For this exercise we took 12 crystals that contain copper and calculated their density of states near the Fermi level and volume per atom with WC, using GPAW. The results are in the table.

```
crystal                    DOS within 0.2 eV of the Fermi level (states/eV per atom)  volume per atom (Å³)
TaAl2Cu (I4/mmm)                                                                 1.1                 15.24
TiCu (CsCl type)                                                                 0.9                 14.13
Cu2Ir (CdI2 type)                                                                0.7                 12.62
TiAlCu2 (P4mm)                                                                   0.6                 13.52
CuO (P4_2/mmc)                                                                   0.6                 10.81
NiCu2Ag (F-43m)                                                                  0.4                 12.59
CuPt (R-3m)                                                                      0.4                 13.56
AlNiCu2 (F-43m)                                                                  0.4                 11.71
Cu3Pd (Cu3Au type)                                                               0.4                 12.34
CuAg (P4/mmm)                                                                    0.3                 14.15
LaCuO3 (cubic perovskite)                                                        0.2                 11.26
Cu2Ag2TeSe (P4mm)                                                                0.1                 18.21
```

We looked for a trend between the density of states near the Fermi level and the volume per atom and did not find one in this table. Of all the crystals, TaAl2Cu had the highest density of states near the Fermi level (1.1 states/eV per atom), while Cu2Ag2TeSe had the lowest (0.1 states/eV per atom).